Computed densities for crystals of space group Pm-3n

The table below collects the densities for 17 crystals of space group Pm-3n, computed with LDA in VASP 6.6.1. Unlike the other columns, the mean atomic mass follows from the formula alone.

| crystal | mean atomic mass (u) | density (g/cm³) |
|---|---|---|
| Sn | 118.71 | 7.5 |
| Pd | 106.42 | 12.1 |
| Mo3Si | 78.98 | 9.2 |
| Se | 78.97 | 6.8 |
| Ge | 72.63 | 6.5 |
| Cu | 63.55 | 9.4 |
| Co | 58.93 | 9.6 |
| Ni | 58.69 | 9.5 |
| CaPd3O4 | 52.92 | 7.7 |
| V3Si | 45.23 | 6.1 |
| Sc | 44.96 | 3.2 |
| Ca | 40.08 | 1.7 |
| Si | 28.09 | 3.3 |
| Al | 26.98 | 2.8 |
| C | 12.01 | 2.9 |
| B | 10.81 | 3.0 |
| Be | 9.01 | 1.9 |

On the whole, mean atomic mass and density go up together, in the sense that crystals whose mean atomic mass is higher mostly have a higher density. One exception is Sn against Co: Sn has the higher mean atomic mass (118.71 u against 58.93 u), yet its density is lower, 7.5 g/cm³ against 9.6 g/cm³. Because density is mean atomic mass over volume per atom, heavier atoms can be offset by more space. That is what happens for Sn: its volume per atom is 26.45 Å³, against 10.20 Å³ for Co, so it is the less dense of the two. If we look down the density column, Pd has the highest density, 12.1 g/cm³, while Ca has the lowest density, 1.7 g/cm³.